# A table of Fermi velocities for crystals that contain nickel

We calculated the Fermi velocities of 18 crystals that contain nickel using optB88-vdW as implemented in SIESTA. The table below collects the values. The atomic positions and cells came from an earlier relaxation with PBEsol. The mean atomic mass in the table was not a result of the calculations. It followed directly from the chemical formula.

| crystal | mean Fermi velocity (×10⁵ m/s) | mean atomic mass (u) |
|---|---|---|
| YNiC2 (Amm2) | 3.57 | 42.91 |
| CoNiSi2 (P4/mmm) | 4.22 | 43.45 |
| AlNi3 (Cu3Au type) | 2.42 | 50.77 |
| Al2NiRh (P4/mmm) | 4.93 | 53.89 |
| LaNiC2 (Amm2) | 2.93 | 55.41 |
| FeNi (WC type) | 3.20 | 57.27 |
| FeCoNi (P3m1) | 2.44 | 57.82 |
| CoNi2 (fluorite) | 1.35 | 58.77 |
| CoNiCu (Imm2) | 2.31 | 60.39 |
| NiCu (WC type) | 3.66 | 61.12 |
| NiCu (R-3m) | 3.57 | 61.12 |
| LuNiC2 (Amm2) | 3.89 | 64.42 |
| Co2NiAg (Pmm2) | 2.35 | 71.11 |
| MnNiPd2 (Pmm2) | 2.34 | 81.62 |
| NiPtSi (I-4m2) | 5.83 | 93.95 |
| NiAg2Sn (F-43m) | 7.86 | 98.29 |
| CoNiPt (P3m1) | 3.29 | 104.24 |
| FeNiPt2 (Pmmm) | 3.17 | 126.17 |

Among these crystals, NiAg2Sn had the highest Fermi velocity, at 7.86 ×10⁵ m/s, and CoNi2 the lowest, at 1.35 ×10⁵ m/s. In this table, the Fermi velocity and the mean atomic mass showed no clear relation to each other. FeNi and FeNiPt2 matched closely in Fermi velocity, with 3.20 ×10⁵ m/s and 3.17 ×10⁵ m/s, while their mean atomic masses of 57.27 u and 126.17 u were clearly apart.